**Computed electron affinity, ionisation energy and band gap of films that contain indium**

This table holds 17 films that contain indium. Its columns give the electron affinity, ionisation energy and band gap. All values came from PBE0@PBE calculations in GPAW 26.7.0. A prior relaxation with PBE supplied the crystal structures.

```
crystal          crystal structure                     film  electron affinity (eV)  ionisation energy (eV)  band gap (eV)
NbInO4(001)                   P2/c                   10.4 Å                     3.3                     8.4          5.056
GaInO3(0001)                   R-3                   14.3 Å                     4.1                     7.8          3.772
In2O3(0001)                      –  10 Å, In at the surface                     4.6                     8.0          3.397
GaInP2(11-20)                  R3m                    4.1 Å                     3.0                     6.3          3.318
AlIn2As3(100)                I-4m2                    4.3 Å                     3.0                     5.9          2.898
In2S3(10-11)                  R-3c                    8.2 Å                     4.9                     7.7          2.860
Al2InN3(11-20)                P3m1                    9.8 Å                     3.5                     6.4          2.849
InAlN2(010)                 Pmc2_1                   11.6 Å                     3.7                     6.3          2.661
GaInAsP(11-20)                P3m1                    8.3 Å                     3.4                     6.0          2.617
AlGaInN3(11-20)               P3m1                    9.9 Å                     3.9                     6.5          2.605
In2SeS(100)                 Pmn2_1                    4.1 Å                     4.0                     6.4          2.478
InAlSb2(11-20)                 R3m                    4.5 Å                     3.2                     5.6          2.427
InP(110)               zinc blende                   16.9 Å                     3.8                     5.9          2.131
AlGaInAs3(010)                Imm2                   10.4 Å                     3.6                     5.7          2.087
AlIn2As2P(010)                  Cm                    6.3 Å                     4.1                     6.0          1.892
GaIn2N3(100)                Cmc2_1                    5.2 Å                     4.3                     6.1          1.800
InAs(110)                        –  13 Å, As at the surface                     4.1                     5.5          1.474
```

- The band gap was largest for NbInO4(001) (5.056 eV) and smallest for InAs(110) (1.474 eV).
- We saw a tendency in the table. Where the ionisation energy was higher, the band gap was mostly larger too.
- The tendency failed for In2SeS(100) and AlIn2As3(100). In2SeS(100) had a higher ionisation energy (6.4 eV against 5.9 eV). But its band gap of 2.478 eV was smaller than the 2.898 eV of AlIn2As3(100).
- The mean band gap was 4.075 eV for the 3 crystals that contain oxygen. It was 2.436 eV for all other crystals.